This table holds calculated values of surface energy, minimum direct gap, mean nearest-neighbour distance and ionisation energy for 8 films with (11-20) faces. The calculations used r2SCAN and were run in VASP.

\begin{tabular}{lrrrrrr}
\hline
crystal & crystal structure & film & surface energy (J/m²) & minimum direct gap (eV) & mean nearest-neighbour distance (Å) & ionisation energy (eV) \\
\hline
CdSe(11-20) & wurtzite & 6.4 Å & 0.35 & 2.2 & 2.605 & 6.095 \\
MgTe(11-20) & wurtzite & 6.9 Å & 0.38 & 3.3 & 2.739 & 6.045 \\
CdS(11-20) & wurtzite & 4.1 Å & 0.38 & 2.8 & 2.468 & 6.411 \\
InSb(11-20) & wurtzite & 6.9 Å & 0.41 & 1.3 & 2.825 & 5.133 \\
Na2PtC2(11-20) & P-3m1 & 9.1 Å & 0.50 & 0.3 & 1.900 & 3.382 \\
LuF3(11-20) & P-3m1 & 7.7 Å & 0.58 & 6.9 & 2.144 & 8.507 \\
Ca2PI(11-20) & R-3m & 12.9 Å & 0.78 & 1.8 & 2.909 & 3.953 \\
MgZnO2(11-20) & P3m1 & 6.5 Å & 1.35 & 2.7 & 1.908 & 5.939 \\
\hline
\end{tabular}

Ca2PI(11-20) reaches the largest mean nearest-neighbour distance in the table (2.909 Å), while Na2PtC2(11-20) has the smallest (1.900 Å). Knowing the mean nearest-neighbour distance of a crystal here says little about its surface energy. For Na2PtC2(11-20) the mean nearest-neighbour distance is 1.900 Å and the surface energy 0.50 J/m². For MgZnO2(11-20) the values are 1.908 Å and 1.35 J/m², close in the first and clearly different in the second.